## Table of electron affinity, band gap and ionisation energy for films that contain oxygen

Below are electron affinity, band gap and ionisation energy of 10 films that contain oxygen. All values were calculated in CP2K with PBE. All calculations used structures relaxed earlier with LDA.

```
crystal,crystal structure,film,electron affinity (eV),band gap (eV),ionisation energy (eV)
NaCNO(11-20),R3m,6.9 Å,1.5,4.7,6.174
AgTcO4(001),I4_1/a,8.3 Å,5.7,1.1,6.858
Al2CO(11-20),P-6m2,8.6 Å,2.5,2.7,5.204
MgZn2O3(11-20),P3m1,6.4 Å,3.8,1.9,5.657
RbScO2(11-20),R-3m,4.8 Å,1.3,2.0,3.285
HfO2(100),P4_2/nmc,3.5 Å,2.2,4.1,6.251
HfTiO4(100),I-4m2,7.7 Å,3.7,3.1,6.778
NbAlO4(010),Cmmm,6.5 Å,4.3,2.9,7.195
ZrSiO4(110),I4_1/amd,4.6 Å,3.7,4.0,7.778
MgSiO3(10-11),R-3,7.8 Å,2.1,3.3,5.409
```

AgTcO4(001) has the largest electron affinity (5.7 eV), RbScO2(11-20) the smallest electron affinity (1.3 eV). In most cases a crystal with a larger electron affinity also has a higher ionisation energy. Compared with NaCNO(11-20), Al2CO(11-20) has the larger electron affinity (2.5 eV against 1.5 eV), yet its ionisation energy of 5.204 eV is lower than the 6.174 eV of NaCNO(11-20). Likewise, AgTcO4(001) has a larger electron affinity than ZrSiO4(110) (5.7 eV against 3.7 eV), and its ionisation energy (6.858 eV) is nonetheless lower than that of ZrSiO4(110) (7.778 eV).